The table lists the effective electron mass, effective hole mass and mean nearest-neighbour distance of 13 crystals that contain gallium, calculated with AM05 in SIESTA.

```
crystal     structure  electron mass (mₑ)  hole mass (mₑ)  mean nearest-neighbour distance (Å)
AlGa2SbAs2         P1               0.043           0.094                                2.498
Ga3As2P          P3m1               0.053           0.112                                2.417
AlGa2As3           Cm               0.054           0.132                                2.470
Al6GaAs6N          Cm               0.109           0.207                                2.308
AlGaIn2N4         I-4               0.125           0.359                                1.980
Al2Ga4P3N3       C222               0.154           0.499                                2.059
GaInO3            R3c               0.166           1.498                                1.992
AlGaO3            R3c               0.321           1.536                                1.894
Ga2BN3             R3               0.354           0.608                                1.719
Sc2AlGaN4         P-1               0.376           0.401                                2.115
GaBSbP           P3m1               0.383           0.233                                2.163
GaBN2            P3m1               0.403           0.700                                1.659
ScGaCu2O4       P-3m1               0.461           1.402                                1.893
```

A larger effective hole mass was, as a rule, accompanied by a smaller mean nearest-neighbour distance. The tendency did not hold for GaInO3 compared with Ga2BN3: with a larger effective hole mass (1.498 mₑ against 0.608 mₑ), GaInO3 had a larger mean nearest-neighbour distance, 1.992 Å against 1.719 Å. The largest mean nearest-neighbour distance in the table was found for AlGa2SbAs2, at 2.498 Å, and the smallest for GaBN2, at 1.659 Å.